## Computed values of volume per atom, formation energy and density for crystals of space group Pm

For each of 8 crystals of space group Pm, we calculated the volume per atom, formation energy and density with r2SCAN, using the unnamed code, and the results are collected in the table below.

```
crystal        volume per atom (Å³)  formation energy (eV/atom)  density (g/cm³)
SiGe2Sn                       24.83                      0.0744              4.9
WMoSn2O10                     15.87                     -1.7598              5.1
Si2Ge3SnPbC                   22.19                      0.3677              5.7
Ti4Ni3PdSi4                   13.40                     -0.8632              6.1
Ti2NbWO8                      10.96                     -2.8327              6.3
NaScBi2Sb2                    28.10                     -0.3598              7.2
CuPb3Te2Se2                   30.81                     -0.3659              7.4
Ni2PdRuSi2Ge2                 13.70                     -0.3973              8.0
```

CuPb3Te2Se2 stands out with the largest volume per atom in the table (30.81 Å³), while the smallest volume per atom belongs to Ti2NbWO8 (10.96 Å³). As a rule, though not without exceptions, the crystals whose formation energy is higher also have a larger volume per atom. Si2Ge3SnPbC and CuPb3Te2Se2 are an example that does not fit. Although the formation energy of Si2Ge3SnPbC is higher (0.3677 eV/atom, versus -0.3659 eV/atom for CuPb3Te2Se2), its volume per atom is smaller (22.19 Å³, versus 30.81 Å³).